### Mean nearest-neighbour distance and surface energy of films with (110) faces

Using CP2K with PBE+D4, we calculated the mean nearest-neighbour distance and surface energy of 7 films with (110) faces. The table summarises these values.

| crystal | crystal structure | film | mean nearest-neighbour distance (Å) | surface energy (J/m²) |
|---|---|---|---|---|
| GaP(110) | zinc blende | 11.5 Å | 2.3406 | 1.097 |
| CuSe(110) | zinc blende | 3.8 Å | 2.3068 | 0.666 |
| CdSe(110) | zinc blende | 4.3 Å | 2.5957 | 0.391 |
| SrCaSbI(110) | P4/mmm | 13.2 Å | 3.1820 | 0.368 |
| TeSe(110) | P4/mmm | 11.6 Å | 2.8914 | 0.364 |
| KCl(110) | CsCl type | 10.9 Å | 3.2565 | 0.266 |
| CaSO4(110) | F-43m | 12.0 Å | 1.6253 | 0.161 |

The surface energy does not follow the mean nearest-neighbour distance in any clear way across this table. For the surface energy, the two extremes are GaP(110), at 1.097 J/m², and CaSO4(110), at 0.161 J/m².